The values in this table are calculated minimum direct gaps for 14 crystals that contain lithium, obtained with PBE+D3 as implemented in CP2K 2026.2. All calculations use crystal structures relaxed previously with PBE. No calculation is needed for the mean atomic mass, which follows from the formula.

<table>
<tr><th>crystal</th><th>structure</th><th>minimum direct gap (eV)</th><th>mean atomic mass (u)</th></tr>
<tr><td>CsLiBr2</td><td>P4/nmm</td><td>4.4</td><td>74.9</td></tr>
<tr><td>Cs2LiCl3</td><td>Cmcm</td><td>5.1</td><td>63.2</td></tr>
<tr><td>Li4I3Cl</td><td>Pm-3m</td><td>4.4</td><td>55.5</td></tr>
<tr><td>Li2Ag2BrCl3</td><td>Pmm2</td><td>2.5</td><td>52.0</td></tr>
<tr><td>Na3Li3Sb2</td><td>P3m1</td><td>0.9</td><td>41.7</td></tr>
<tr><td>CaLiInF6</td><td>P-31c</td><td>5.5</td><td>30.6</td></tr>
<tr><td>LiCuO</td><td>I4/mmm</td><td>1.7</td><td>28.8</td></tr>
<tr><td>CaLiGaF6</td><td>P-31c</td><td>6.4</td><td>25.6</td></tr>
<tr><td>CaLiAlF6</td><td>P-31c</td><td>7.7</td><td>20.9</td></tr>
<tr><td>NaLiCl2O8</td><td>Amm2</td><td>5.6</td><td>19.1</td></tr>
<tr><td>NaLi3C2O6</td><td>C2/m</td><td>4.0</td><td>13.7</td></tr>
<tr><td>KLiH2O2</td><td>Pm</td><td>3.0</td><td>13.3</td></tr>
<tr><td>Li2O</td><td>antifluorite</td><td>5.2</td><td>10.0</td></tr>
<tr><td>LiMgH3</td><td>R3c</td><td>4.4</td><td>6.9</td></tr>
</table>

The largest minimum direct gap in the table belongs to CaLiAlF6, at 7.7 eV, and the smallest to Na3Li3Sb2, at 0.9 eV. The mean atomic mass and the minimum direct gap show no clear relation in this table. The mean minimum direct gap is 6.5 eV for the 3 crystals that contain calcium and 3.7 eV for the others. The minimum direct gap decreases steadily in the series CaLiAlF6 7.7 eV, CaLiGaF6 6.4 eV, CaLiInF6 5.5 eV.